# Calculated density of states near the Fermi level, density and lattice parameter a of crystals of space group Amm2

The density of states near the Fermi level, density and lattice parameter a of 7 crystals of space group Amm2 were calculated with TM in VASP and are listed below.

```
crystal  DOS within 0.2 eV of the Fermi level (states/eV per atom)  density (g/cm³)  a (Å)
VMoB2                                                         0.46             7.26   3.02
ZrV3CN3                                                       0.45             6.38   3.03
TiNbSi4                                                       0.42             4.93   3.57
ZrTiSi4                                                       0.23             4.60   3.60
TiVB2                                                         0.46             5.16   2.99
VWB2                                                          0.44            11.03   3.02
VCrB2                                                         0.55             6.05   2.92
```

Density of states near the Fermi level: maximum 0.55 states/eV per atom (VCrB2), minimum 0.23 states/eV per atom (ZrTiSi4). Crystals with a larger lattice parameter a mostly have a lower density of states near the Fermi level. ZrV3CN3 and VWB2 go against this. ZrV3CN3 has the larger lattice parameter a (3.03 Å against 3.02 Å), yet its density of states near the Fermi level is higher: 0.45 states/eV per atom against 0.44 states/eV per atom. The density of states near the Fermi level falls step by step along VCrB2 0.55 states/eV per atom, VMoB2 0.46 states/eV per atom, VWB2 0.44 states/eV per atom, where one element is replaced by the next in its group. For the 4 crystals that contain boron, the density of states near the Fermi level averages 0.48 states/eV per atom. For the remaining crystals it averages 0.37 states/eV per atom.